Crystals that contain magnesium: band gaps

Using VASP at the r2SCAN+D4 level, we calculated the band gaps of 12 crystals that contain magnesium. The values are listed below. Before these calculations, all structures were relaxed using r2SCAN. The mean atomic mass is not a result of the calculations. It follows directly from the chemical formula.

| crystal | structure | band gap (eV) | mean atomic mass (u) |
|---|---|---|---|
| MgHg7Se2S6 | P3m1 | 0.0 | 111 |
| Mg2Cd3O5 | Imm2 | 1.1 | 47 |
| MgS2 | R-3m | 1.4 | 29 |
| MgZnCd2Te4 | Amm2 | 1.5 | 103 |
| MgZnCd2Se4 | Amm2 | 1.6 | 79 |
| Mg7HgTe8 | Pm | 1.7 | 87 |
| Mg3Zn4CdO8 | Pm | 1.9 | 36 |
| Mg2Zn3O5 | Imm2 | 2.1 | 32 |
| MgCdS2 | R3m | 2.4 | 50 |
| MgH2 | rutile | 4.4 | 9 |
| MgCdS2O8 | Amm2 | 4.6 | 27 |
| MgO | rock salt | 5.7 | 20 |

The band gap ranges from 0.0 eV for MgHg7Se2S6 to 5.7 eV for MgO. If the crystals are compared in pairs, the one with the higher mean atomic mass usually has the smaller band gap. Compare MgCdS2 with MgS2: MgCdS2 has the higher mean atomic mass (50 u against 29 u) but the larger band gap (2.4 eV against 1.4 eV).